A table of mean nearest-neighbour distance and surface energy for films with (010) faces that contain phosphorus

The table lists the mean nearest-neighbour distance and surface energy of 15 films with (010) faces that contain phosphorus, calculated with PET-OMat-S in UPET 0.3.1.

| crystal | crystal structure | film | mean nearest-neighbour distance (Å) | surface energy (J/m²) |
|---|---|---|---|---|
| TaNb3AsP3(010) | Cm | 5.0 Å | 2.46 | 2.41 |
| Nb2AsP(010) | Imm2 | 5.2 Å | 2.52 | 2.36 |
| CoReP(010) | Pnma | 5.7 Å | 2.27 | 2.25 |
| Mo2AsP(010) | Pmc2_1 | 12.8 Å | 2.44 | 2.06 |
| FeP2(010) | Pnnm | 16.8 Å | 2.23 | 1.68 |
| TaNbP4(010) | Cm | 9.7 Å | 2.43 | 1.67 |
| B4PN3(010) | Cm | 6.8 Å | 1.58 | 1.11 |
| Y2Sc2AlPN4(010) | Imm2 | 4.5 Å | 2.12 | 0.90 |
| Al2Ga2AsP3(010) | Cm | 5.9 Å | 2.37 | 0.81 |
| AlGa3PN3(010) | Cm | 6.7 Å | 1.94 | 0.77 |
| ZnSiAsP(010) | Cc | 7.7 Å | 2.32 | 0.72 |
| GaAlP2(010) | Pmc2_1 | 20.2 Å | 2.36 | 0.63 |
| Ga4Sb2AsP(010) | Cm | 8.3 Å | 2.47 | 0.47 |
| AlIn2SbP2(010) | Imm2 | 4.2 Å | 2.49 | 0.44 |
| GaSbP2(010) | Ima2 | 9.6 Å | 2.41 | 0.28 |

No consistent trend links the surface energy to the mean nearest-neighbour distance here. Among these crystals, the surface energy is highest for TaNb3AsP3(010) (2.41 J/m²) and lowest for GaSbP2(010) (0.28 J/m²).